Below are the distance to the site's neighbours and change in volume per atom of 9 point defects in crystals that contain magnesium, all calculated with LDA in SIESTA 5.4.2.

| crystal | crystal structure | defect | mean distance to neighbours (Å) | change in volume (%) |
|---|---|---|---|---|
| MgZnO2 | P3m1 | 16.7% Ga | 1.97 | 1.276 |
| Mg5ZnO6 | P2/m | 8.33% N | 2.10 | 0.825 |
| Mg3ZnCd2Se6 | Cm | 5.56% P | 2.47 | −0.431 |
| Mg2ZnCdO4 | P3m1 | 25% Cl | 2.58 | 19.687 |
| MgZn2CdS4 | Amm2 | In-doped, cell of 32 atoms | 2.61 | 1.767 |
| Mg3SeS2 | P3m1 | Te-doped, cell of 24 atoms | 2.70 | 3.235 |
| MgZnSe2 | P3m1 | 16.7% Sb | 2.75 | 2.920 |
| Mg2Si | antifluorite | P-doped, cell of 24 atoms | 2.76 | −0.770 |
| MgTiNi2Sb2 | I-42d | 25% Te | 2.80 | 0.646 |

For these crystals, the change in volume per atom does not follow the distance to the site's neighbours in any obvious way. Of all the crystals here, Mg2ZnCdO4 with 25% Cl has the largest change in volume per atom (19.687 %) and P-doped Mg2Si the smallest (−0.770 %). Mg2ZnCdO4 with 25% Cl and In-doped MgZn2CdS4 have nearly the same distance to the site's neighbours (2.58 Å and 2.61 Å), but clearly different values of the change in volume per atom: 19.687 % against 1.767 %. Averaged over the 3 crystals that contain oxygen, the change in volume per atom comes to 7.263 %. For the rest it is 1.228 %.